For 12 point defects in crystals that contain gold, we calculated the density of states near the Fermi level, outward shift of the neighbours and maximum shift of a host atom with PBE, using Quantum ESPRESSO 7.5, and collect the results here.

<table>
<tr><th>crystal</th><th>crystal structure</th><th>defect</th><th>DOS within 0.4 eV of the Fermi level (states/eV per atom)</th><th>mean outward shift of neighbours (Å)</th><th>max. shift of a host atom (Å)</th></tr>
<tr><td>Sr2AgAuP2</td><td>P-6m2</td><td>Ag vacancy, cell of 23 atoms</td><td>0.1</td><td>-0.02</td><td>0.1</td></tr>
<tr><td>Au2Bi</td><td>cubic Laves</td><td>Bi vacancy, cell of 23 atoms</td><td>0.3</td><td>-0.05</td><td>0.1</td></tr>
<tr><td>ZnAu</td><td>CsCl type</td><td>Zn vacancy, cell of 31 atoms</td><td>0.3</td><td>-0.05</td><td>0.0</td></tr>
<tr><td>SrAuSi3</td><td>I4mm</td><td>Sr vacancy, cell of 24 atoms</td><td>0.3</td><td>-0.03</td><td>0.1</td></tr>
<tr><td>LaAl3Au</td><td>I4mm</td><td>La vacancy, cell of 24 atoms</td><td>0.4</td><td>-0.01</td><td>0.1</td></tr>
<tr><td>Au5Sn</td><td>R32</td><td>Au-on-Sn antisite, cell of 24 atoms</td><td>0.3</td><td>-0.03</td><td>0.0</td></tr>
<tr><td>ScAu3</td><td>P6_3/mmc</td><td>Au-on-Sc antisite, cell of 24 atoms</td><td>0.5</td><td>0.02</td><td>0.1</td></tr>
<tr><td>LaAu2</td><td>Imma</td><td>Au vacancy, cell of 23 atoms</td><td>0.7</td><td>-0.21</td><td>0.2</td></tr>
<tr><td>Au2Pd</td><td>I4/mmm</td><td>Pd vacancy, cell of 26 atoms</td><td>0.4</td><td>-0.04</td><td>0.1</td></tr>
<tr><td>LiZn2Au</td><td>Heusler</td><td>Au-on-Li antisite, cell of 32 atoms</td><td>0.3</td><td>0.00</td><td>0.1</td></tr>
<tr><td>MnAuSn</td><td>half-Heusler</td><td>Sn vacancy, cell of 23 atoms</td><td>0.4</td><td>-0.02</td><td>0.0</td></tr>
<tr><td>MgAu</td><td>CsCl type</td><td>Au vacancy, cell of 31 atoms</td><td>0.3</td><td>-0.03</td><td>0.0</td></tr>
</table>

In this set, the outward shift of the neighbours is largest for the Au-on-Sc antisite in ScAu3 (0.02 Å) and smallest for the Au vacancy in LaAu2 (-0.21 Å). No clear link between maximum shift of a host atom and outward shift of the neighbours appears in these data.